Crystals of space group Fdd2: maximum atomic spin moments

Listed below are 7 crystals of space group Fdd2 with their maximum atomic spin moments, as obtained from r2SCAN calculations in VASP. Lattice parameters and atomic positions come from an earlier relaxation with PBE+U. Mean atomic masses are taken from the formulas, not from the calculations.

```
crystal,mean atomic mass (u),max. spin moment of an atom (μB)
VPbOF4,50.02,1.0
Mn2Cr2O7,29.62,4.0
V2MnAs2O10,31.11,4.6
NiAg2Si2O6,38.78,1.7
SrCrOF4,33.09,2.1
KNa2Co2O4,29.66,2.8
Na2MnSi2O6,23.01,4.5
```

Crystals with a larger maximum atomic spin moment tend to have a lower mean atomic mass. The tendency does not hold in every case. Compare V2MnAs2O10 and Mn2Cr2O7: the former has the larger maximum atomic spin moment (4.6 μB against 4.0 μB), but its mean atomic mass is higher (31.11 u against 29.62 u). VPbOF4 has the smallest maximum atomic spin moment in the table, at 1.0 μB. The largest maximum atomic spin moment, 4.6 μB, is found for V2MnAs2O10.